# Worked example: the maximum shift of a host atom, defect formation energy, outward shift of the neighbours and maximum gap near the Fermi level of point defects in crystals that contain sodium

The following table gives calculated values for the maximum shift of a host atom, defect formation energy, outward shift of the neighbours and maximum gap near the Fermi level of 10 point defects in crystals that contain sodium. The calculations were carried out in VASP 6.6.1 with PBE.

\begin{tabular}{lrrrrrr}
\hline
crystal & crystal structure & defect & max. shift of a host atom (Å) & defect formation energy (eV) & mean outward shift of neighbours (Å) & max. gap near the Fermi level (eV) \\
\hline
NaBr & R-3m & Na vacancy, +1.5\% biaxial strain in the (111) plane, cell of 31 atoms & 0.10 & 0.984 & 0.10 & 4.066 \\
Ba3Na2SrLi2H12 & P-4m2 & Li-on-Na antisite, cell of 40 atoms & 0.17 & -0.907 & -0.14 & 1.836 \\
NaInSO & Pmm2 & In-on-Na antisite, cell of 32 atoms & 0.08 & 1.551 & 0.01 & 0.531 \\
KNaTe & Pnma & Te vacancy, cell of 23 atoms & 0.13 & 3.706 & -0.01 & 1.091 \\
NaBiS2 & R-3m & Na vacancy, cell of 27 atoms & 0.11 & 2.993 & 0.09 & 1.517 \\
Na3VH6O7 & R3 & O vacancy (4-fold site), cell of 33 atoms & 0.26 & 5.342 & 0.26 & 2.957 \\
Na2PtC2 & P-3m1 & Pt vacancy, cell of 29 atoms & 0.13 & 1.861 & 0.00 & 0.495 \\
Na5AgF6 & P2/m & F vacancy (site 3 of 4), cell of 23 atoms & 0.22 & 5.877 & 0.17 & 2.050 \\
Na2ZnS2 & Ibam & Zn-on-Na antisite, cell of 30 atoms & 0.13 & 2.603 & -0.04 & 1.307 \\
Na3GdBr6 & R3 & Na vacancy (site 2 of 3), cell of 29 atoms & 0.18 & 4.234 & 0.07 & 2.107 \\
\hline
\end{tabular}

- The maximum shift of a host atom ranges from 0.08 Å for the In-on-Na antisite in NaInSO to 0.26 Å for the O vacancy in Na3VH6O7.
- Broadly speaking, the defect formation energy increases with the maximum shift of a host atom in this set, so that a larger maximum shift of a host atom generally means a higher defect formation energy.
- The tendency does not hold for every pair. Compare the Li-on-Na antisite in Ba3Na2SrLi2H12 and the Na vacancy in NaBiS2: the Li-on-Na antisite in Ba3Na2SrLi2H12 has the larger maximum shift of a host atom (0.17 Å against 0.11 Å), while its defect formation energy is lower (-0.907 eV against 2.993 eV).
- Averaged over the 3 crystals that contain sulfur, the maximum shift of a host atom comes to 0.11 Å, compared with 0.17 Å for the others.

Each defect is neutral, and its energy is taken relative to the pure elements, with which atoms are exchanged.